### Calculated formation energy, density and maximum zone-centre phonon frequency without LO shift of crystals that contain arsenic

Below are 11 crystals that contain arsenic with their formation energy, density and maximum zone-centre phonon frequency without LO shift. Each value was computed in the unnamed code at the PBEsol level.

\begin{tabular}{lrrr}
\hline
crystal & formation energy (eV/atom) & density (g/cm³) & max. phonon at Γ, no LO shift (cm⁻¹) \\
\hline
Ba2Ag2AsP (P-6m2) & -0.79 & 6.378 & 207 \\
SrRu2As2 (I4/mmm) & -0.67 & 7.667 & 280 \\
Ga5AsP4 (Imm2) & -0.39 & 4.415 & 379 \\
Al2Ga3As5 (R3m) & -0.36 & 4.658 & 376 \\
Ga7Sb2As2P3 (R3m) & -0.25 & 4.996 & 361 \\
GaIn2As3 (Imm2) & -0.23 & 5.529 & 248 \\
In5AsP4 (I-4) & -0.21 & 4.953 & 333 \\
In2AsP (R3m) & -0.19 & 5.205 & 319 \\
Zn2Ni2SbAs (P4mm) & -0.13 & 8.440 & 234 \\
Ga3B2As5 (R3m) & -0.01 & 5.328 & 644 \\
Ge3As4 (P31c) & 0.13 & 5.049 & 263 \\
\hline
\end{tabular}

Of all entries, Zn2Ni2SbAs shows the highest density, 8.440 g/cm³. At the other end is Ga5AsP4, with 4.415 g/cm³. In most cases, where the maximum zone-centre phonon frequency without LO shift is higher, the density is lower. Ga3B2As5 goes against this. Its maximum zone-centre phonon frequency without LO shift is higher than that of In5AsP4 (644 cm⁻¹ against 333 cm⁻¹). Yet its density is higher (5.328 g/cm³ against 4.953 g/cm³). Group 1: the 5 crystals that contain gallium, mean density 4.985 g/cm³. Group 2: all others, mean density 6.282 g/cm³.